**Computed Poisson's ratio and longitudinal speed of sound across crystals of three elements**

Using UPET with PET-OMat-S, we computed the Poisson's ratio and longitudinal speed of sound for a set of 9 crystals of three elements, listed in the table that follows.

| crystal | Poisson's ratio | longitudinal speed of sound (km/s) |
|---|---|---|
| CdZnS2 (P-4m2) | 0.319 | 4.6 |
| CdHg2S3 (Imm2) | 0.345 | 3.4 |
| Fe3Ni2Pd (C2/m) | 0.328 | 5.2 |
| ScNbSi2 (Pmn2_1) | 0.238 | 7.2 |
| CsMnF3 (cubic perovskite) | 0.285 | 4.5 |
| Zr3BiN (Cmcm) | 0.325 | 4.4 |
| LiGaTe2 (I-42d) | 0.273 | 3.2 |
| Al2NiAg (Heusler) | 0.374 | 5.2 |
| Mg2SnO4 (Pbam) | 0.282 | 6.7 |

Across this set, knowing the longitudinal speed of sound of a crystal says little about its Poisson's ratio. The Poisson's ratio spans from 0.238 for ScNbSi2 up to 0.374 for Al2NiAg.